Using SevenNet 0.13.0 with SevenNet-l3i5, the bulk moduli were calculated for 14 crystals of space group P4/mmm that contain fluorine, and the results are collected in the table below. The mean atomic mass is included for comparison. It is found from the formula rather than from the calculations.

```
crystal	bulk modulus (GPa)	mean atomic mass (u)
Al2GaF9	120	25
YHF2	74	32
KCuF2	43	35
RbKZn2F6	70	37
LiNb4O5F	159	43
NaNb4O5F	148	45
TaNbO4F2	171	47
NbSeF2	98	52
Nb4TlO5F	118	61
NbTeF2	84	65
Sr2AsF	41	67
NbSe2F	75	67
Cs2HgPbF6	46	79
TaTeF2	87	87
```

In this table, there is no clear relation between the mean atomic mass and the bulk modulus. The highest bulk modulus is found for TaNbO4F2 and the lowest for Sr2AsF, with values of 171 GPa and 41 GPa. If the table is split, the 4 crystals that contain oxygen give a mean bulk modulus of 149 GPa, and the remaining crystals give 74 GPa.